## Table of maximum atomic spin moments: crystals of three elements

SIESTA calculations with BLYP gave the maximum atomic spin moments of the 14 crystals of three elements set out in the table. The crystal structures had been relaxed beforehand with PBEsol. No calculation was needed for the mean atomic mass, which is fixed by the formula.

| crystal | structure | mean atomic mass (u) | max. spin moment of an atom (μB) |
|---|---|---|---|
| TiVO4 | R-3m | 27 | 1.033 |
| TiV3O8 | C2/m | 27 | 0.976 |
| V2NiO6 | P-1 | 29 | 1.403 |
| NbVO4 | Cmmm | 35 | 1.479 |
| HfV3O8 | Pmmm | 38 | 1.090 |
| Fe3NiN | Pm-3m | 48 | 2.292 |
| MnCoS | P4_2/mmc | 49 | 3.345 |
| MnCoS | half-Heusler | 49 | 3.414 |
| MnFe2Ni9 | Cmmm | 58 | 3.125 |
| NiMoSi | half-Heusler | 61 | 0.939 |
| Fe6NiPt | P-6m2 | 74 | 1.398 |
| Mn2Ni5Pt | P4/mmm | 75 | 3.179 |
| VW4N5 | I4/m | 86 | 1.866 |
| Hf3Ti2Ga3 | P6_3/mcm | 105 | 0.251 |

Maximum atomic spin moment and mean atomic mass do not appear to be connected in any clear way across these crystals.